Birefringence, elastic constant C11 and electronic permittivity of crystals that contain selenium

For 11 crystals that contain selenium, the birefringence, elastic constant C11 and electronic permittivity were calculated at the PBEsol level in the unnamed code. The results are tabulated below.

\begin{tabular}{lrrr}
\hline
crystal & birefringence, extraordinary less ordinary index & C11 (GPa) & electronic relative permittivity \\
\hline
LiTaCu2Se4 (P-42m) & -0.434 & 73 & 5.77 \\
Mg2GaAgSe4 (I-42m) & -0.071 & 67 & 6.53 \\
Na3TaSe3S (R3m) & -0.020 & 12 & 2.48 \\
Ba3SeS2 (P-3m1) & -0.003 & 75 & 5.17 \\
TaCu3Se4 (P-43m) & 0.000 & 85 & 7.52 \\
MgSe (rock salt) & 0.000 & 127 & 6.68 \\
Zn2BeSe2S (P3m1) & 0.005 & 117 & 6.58 \\
K3NaSe2O8 (P-3m1) & 0.020 & 56 & 2.56 \\
La2HSe2F (P-6m2) & 0.022 & 163 & 7.42 \\
BeSeO4 (I-4) & 0.028 & 70 & 2.79 \\
Zn3Be2SeS4 (R3m) & 0.030 & 132 & 6.05 \\
\hline
\end{tabular}

The elastic constant C11 was highest for La2HSe2F (163 GPa) and lowest for Na3TaSe3S (12 GPa). Crystals with a higher elastic constant C11 generally had a higher electronic permittivity as well. The trend did not hold for Ba3SeS2 compared with Mg2GaAgSe4. Although Ba3SeS2 had the higher elastic constant C11 (75 GPa versus 67 GPa), its electronic permittivity (5.17) was lower than that of Mg2GaAgSe4 (6.53).